Calculated with PBE+D3(BJ) in GPAW 26.7.0, the band gap and elastic constant C11 of 6 crystals that contain mercury are collected in the table below. Calculations with PBE+D3(BJ) usually underestimate band gaps relative to measurement.

| crystal | structure | band gap (eV) | C11 (GPa) |
|---|---|---|---|
| HgTe | zinc blende | 0.000 | 49.13 |
| HgSe | P3_221 | 0.552 | 49.03 |
| HgIBr | P-4m2 | 0.931 | 30.96 |
| CdHgI2Br2 | P-4m2 | 1.269 | 31.54 |
| CdHgI4 | P-4m2 | 1.506 | 30.28 |
| MgHgI4 | P-4m2 | 1.805 | 30.30 |

HgTe has the highest elastic constant C11, 49.13 GPa, while CdHgI4 has the lowest, 30.28 GPa. As the band gap increases, the elastic constant C11 mostly decreases. CdHgI2Br2 and HgIBr run against this tendency: CdHgI2Br2 has the larger band gap (1.269 eV against 0.931 eV), yet its elastic constant C11 is higher, 31.54 GPa against 30.96 GPa.